For 6 crystals of three elements, the table gives the electronic permittivity and effective electron mass. These are calculated values, obtained with LDA in Quantum ESPRESSO. Before these calculations, the structures were relaxed with a different method, PBE. Note the difference in origin: the mean atomic mass follows from the formula, while the other values were calculated.

```
crystal,structure,electronic relative permittivity,electron mass (mₑ),mean atomic mass (u)
Na3LiH4,Pm-3m,3.498,0.632,10.0
GaAlN2,P3m1,5.188,0.232,31.2
ScInN2,R-3m,9.418,0.705,46.9
Cs2PdCl6,Fm-3m,3.234,1.025,65.0
Cs2PtBr6,Fm-3m,3.620,0.646,104.5
ZrPtGe,half-Heusler,18.165,1.130,119.6
```

The effective electron mass ranges from 0.232 mₑ for GaAlN2 up to 1.130 mₑ for ZrPtGe. In most of the table, the effective electron mass grows with the mean atomic mass, so that a higher mean atomic mass tends to come with a larger effective electron mass. GaAlN2 and Na3LiH4 go against this. Although GaAlN2 has the higher mean atomic mass of the two (31.2 u and 10.0 u), its effective electron mass of 0.232 mₑ is smaller than the 0.632 mₑ of Na3LiH4.